This table gives calculated values, not measured ones: the lattice parameter a, Young's modulus and lattice parameter b of 6 crystals of space group Immm, obtained with GFN1-xTB in tblite.

| crystal | a (Å) | Young's modulus (GPa) | b (Å) |
|---|---|---|---|
| Ag3BrCl2 | 4.06 | 21.44 | 5.66 |
| Cu3BrCl2 | 3.70 | 64.75 | 5.21 |
| Ti3CN2 | 2.99 | 305.45 | 4.22 |
| Hf2Ti5N7 | 3.03 | 272.32 | 4.22 |
| Ti2VC3 | 2.98 | 330.93 | 4.15 |
| TiV2C3 | 2.94 | 317.49 | 4.12 |

The table shows a tendency for the Young's modulus to decrease as the lattice parameter a increases. The tendency does not hold between Ti2VC3 and TiV2C3: the lattice parameter a is 2.98 Å for Ti2VC3 and 2.94 Å for TiV2C3, but the Young's modulus is 330.93 GPa for Ti2VC3 and 317.49 GPa for TiV2C3, so Ti2VC3 has the higher Young's modulus. Averaged over the 3 crystals that contain carbon, the Young's modulus is 317.96 GPa, compared with 119.50 GPa for the rest.